Here you find calculated band gaps for 9 crystals of space group P-3m1 that contain sulfur. The method is HSE06, and the program is VASP. The structures used here come from an earlier relaxation with rev-vdW-DF2, which is another method. Note the difference: the mean atomic mass is not computed. It is fixed by the formula.

```
crystal     band gap (eV)  mean atomic mass (u)
ZrSn2S6             1.782                  57.9
ZrHf2S6             1.617                  71.2
Sn5Se6S4            1.050                  79.7
Zr2Se3S             0.895                  75.2
Ge2Sb2S5            0.693                  61.0
Sn2As2Te4S          0.398                 103.3
Sn2Sb2Te4S          0.244                 113.7
HfWTe3S             0.000                 129.5
SbS                 0.000                  76.9
```

Compare the mean atomic mass and band gap columns. Mostly, where the mean atomic mass is higher, the band gap is smaller. The trend is not strict. For Sn5Se6S4 the mean atomic mass is 79.7 u, for Ge2Sb2S5 it is 61.0 u. So Sn5Se6S4 has the higher mean atomic mass. But the band gap of Sn5Se6S4 (1.050 eV) is larger than that of Ge2Sb2S5 (0.693 eV). Likewise, Sn2As2Te4S does not follow the trend when set against SbS. Its mean atomic mass is higher (103.3 u versus 76.9 u). But its band gap is larger (0.398 eV versus 0.000 eV). Take the 3 crystals that contain zirconium. On average, their band gap is 1.431 eV. The other crystals average 0.398 eV.